**Calculated distance to the site's neighbours and change in volume per atom of point defects in crystals that contain tungsten**

Calculations with rev-vdW-DF2 in CP2K provided the distance to the site's neighbours and change in volume per atom for the 18 point defects in crystals that contain tungsten in the following table.

```
crystal     crystal structure                                                               defect  mean distance to neighbours (Å)  change in volume (%)
W2TeS3                 Pmn2_1                                            P-doped, cell of 24 atoms                             2.44                 -2.69
W2TeSe2S                 P3m1                                                                25% P                             2.40                 -1.57
WS2                       R3m                                                              8.33% V                             2.37                 -1.11
NbWTe2S2                P-6m2                                                              12.5% P                             2.48                 -0.51
WSnTe4                  P-6m2                                                             6.25% Sb                             2.78                 -0.50
WSeS                    P-3m1  N-doped, +1.5% biaxial strain in the (0001) plane, cell of 24 atoms                             2.01                 -0.44
W3MoTe8                    Pm                                                             6.25% Br                             2.83                 -0.11
WB2                  P6_3/mmc                                                              12.5% C                             1.69                 -0.03
TiWTe4                  P-6m2                                                             6.25% Bi                             3.05                  0.07
WMoTe3Se                   Pm                                                             8.33% Bi                             2.91                  0.13
TaWTe2Se2                P3m1                                                                25% I                             2.89                  0.15
WMoSi3Ge                 P4mm                      8.33% Zn, +2% biaxial strain in the (001) plane                             2.70                  0.86
WMoS4                   P-6m2                                                               25% Cl                             2.57                  1.69
WMoTeSe3                P-3m1                                                               25% In                             2.91                  2.33
TaW3Se8                  Pmm2                                                             6.25% Bi                             3.01                  2.63
WMo3Te4Se4              P-6m2                                                               25% Bi                             3.00                  3.08
TaWTe4                  P-6m2                                           Sb-doped, cell of 24 atoms                             2.97                  3.25
W2Se3S                   P3m1                                                               25% Bi                             3.03                  6.87
```

At 6.87 %, the change in volume per atom of W2Se3S with 25% Bi is the largest in the table, while P-doped W2TeS3 has the smallest, -2.69 %. In general, a larger distance to the site's neighbours goes with a larger change in volume per atom in this table, though not in every case. This does not hold for TiWTe4 with 6.25% Bi and WMoTeSe3 with 25% In. The distance to the site's neighbours of TiWTe4 with 6.25% Bi is larger (3.05 Å against 2.91 Å), while its change in volume per atom is smaller (0.07 % against 2.33 %). Although the distance to the site's neighbours of TaW3Se8 with 6.25% Bi (3.01 Å) is close to that of W2Se3S with 25% Bi (3.03 Å), their change in volume per atom differs clearly, at 2.63 % and 6.87 %.